## Comparison of crystals that contain titanium by elastic constant C13 and longitudinal speed of sound

Listed are 12 crystals that contain titanium together with their elastic constant C13 and longitudinal speed of sound. The numbers come from calculations with rigid-ion Morse, run in LAMMPS 22 Jul 2025.

```
crystal     structure  C13 (GPa)  longitudinal speed of sound (km/s)
Ca3TiCoO6        R-3c      50.70                                6.87
Mg4TiSiO8        P3m1      61.43                                7.11
Ba2SrTi3O9      P-3m1      78.62                                7.04
ZrTiCoNiO6         R3      81.68                                6.84
Mg2ZrTiO6          R3      83.49                                7.71
Ca2ZrTiO6      P4/mmm      87.51                                8.69
ZrTiNi2O6          R3      89.21                                7.03
Nd2TiZnO6      P4/mmm      92.72                                6.26
TiO2           rutile     144.83                                9.76
Ca2TiSiO6      P4/mmm     153.97                                9.35
TiSiO4          I-4m2     183.83                                9.50
TiSiO4        P-42_1m     186.17                               10.35
```

The highest longitudinal speed of sound in the table belongs to TiSiO4 (P-42_1m), at 10.35 km/s. At the other end, Nd2TiZnO6 has the lowest longitudinal speed of sound, at 6.26 km/s. There is a general tendency for a higher elastic constant C13 to go with a higher longitudinal speed of sound. Do not expect it to hold for every pair. There are exceptions, Nd2TiZnO6 among them. Its elastic constant C13 (92.72 GPa) is higher than that of Mg4TiSiO8 (61.43 GPa), while its longitudinal speed of sound (6.26 km/s) is lower than that of Mg4TiSiO8 (7.11 km/s). The 4 crystals that contain silicon have a mean longitudinal speed of sound of 9.08 km/s. The others average 7.53 km/s. Calculations of this kind do not tell whether all of these crystals can be made, and some of them exist only on paper.